### Mean nearest-neighbour distance and surface energy for a set of films with (10-10) faces

This entry covers 13 films with (10-10) faces. Their mean nearest-neighbour distance and surface energy were calculated with EAM, using LAMMPS.

<table>
<tr><th>crystal</th><th>crystal structure</th><th>film</th><th>mean nearest-neighbour distance (Å)</th><th>surface energy (J/m²)</th></tr>
<tr><td>Co(10-10)</td><td>hcp</td><td>6.5 Å</td><td>2.44</td><td>2.44</td></tr>
<tr><td>AlNi(10-10)</td><td>R-3m</td><td>3.9 Å</td><td>2.45</td><td>1.85</td></tr>
<tr><td>NiPt(10-10)</td><td>R-3m</td><td>4.6 Å</td><td>2.47</td><td>2.54</td></tr>
<tr><td>Fe3Co3NiPd2(10-10)</td><td>P31m</td><td>7.7 Å</td><td>2.48</td><td>1.91</td></tr>
<tr><td>Ni2Cu7(10-10)</td><td>P-31m</td><td>7.5 Å</td><td>2.50</td><td>2.43</td></tr>
<tr><td>CoAg(10-10)</td><td>NiAs type</td><td>9.2 Å</td><td>2.56</td><td>1.02</td></tr>
<tr><td>TaCu(10-10)</td><td>R-3m</td><td>4.8 Å</td><td>2.56</td><td>2.01</td></tr>
<tr><td>Ru(10-10)</td><td>hcp</td><td>11.8 Å</td><td>2.65</td><td>2.93</td></tr>
<tr><td>Pd(10-10)</td><td>hcp</td><td>14.4 Å</td><td>2.70</td><td>1.60</td></tr>
<tr><td>Al(10-10)</td><td>P6_3/mmc</td><td>9.9 Å</td><td>2.80</td><td>0.96</td></tr>
<tr><td>Ag(10-10)</td><td>hcp</td><td>14.9 Å</td><td>2.87</td><td>0.66</td></tr>
<tr><td>ZrTi(10-10)</td><td>P-3m1</td><td>10.5 Å</td><td>2.95</td><td>1.31</td></tr>
<tr><td>Mg(10-10)</td><td>hcp</td><td>16.5 Å</td><td>3.15</td><td>0.38</td></tr>
</table>

- Where the surface energy is higher, the mean nearest-neighbour distance is mostly smaller.
- Ru(10-10) has a higher surface energy than AlNi(10-10), at 2.93 J/m² against 1.85 J/m². Yet its mean nearest-neighbour distance is larger, at 2.65 Å against 2.45 Å.
- Of all entries, Mg(10-10) shows the largest mean nearest-neighbour distance (3.15 Å). The smallest mean nearest-neighbour distance belongs to Co(10-10) (2.44 Å).